Comparison of net spin moment per atom, volume per atom and density across crystals that contain manganese

For 12 crystals that contain manganese, the net spin moment per atom, volume per atom and density were calculated with PBE in GPAW. The results follow.

| crystal | net moment per atom (μB) | volume per atom (Å³) | density (g/cm³) |
|---|---|---|---|
| MnPt (CsCl type) | 2.24 | 15.264 | 13.6 |
| MnFe6 (C2/m) | 1.99 | 11.420 | 8.1 |
| Mn5Sn3 (P6_3/mcm) | 1.87 | 16.901 | 7.7 |
| MnCo2Sb (Heusler) | 1.49 | 13.610 | 9.0 |
| Mn4H5 (P-42m) | 1.31 | 7.600 | 5.5 |
| LaMnCu (Imma) | 0.89 | 19.209 | 7.4 |
| MnNiP (P-62m) | 0.77 | 11.470 | 7.0 |
| LaMnSi (P4/nmm) | 0.62 | 20.936 | 5.9 |
| MnSe (rock salt) | 0.00 | 19.608 | 5.7 |
| MnSe (I-4m2) | 0.00 | 24.471 | 4.5 |
| CaMn2Sb2 (P-3m1) | 0.00 | 25.508 | 5.1 |
| MnGeO3 (R3c) | 0.00 | 10.383 | 5.6 |

A higher density generally goes with a larger net spin moment per atom. An exception is LaMnSi. With a higher density than Mn4H5 (5.9 g/cm³ and 5.5 g/cm³), it has the smaller net spin moment per atom (0.62 μB and 1.31 μB).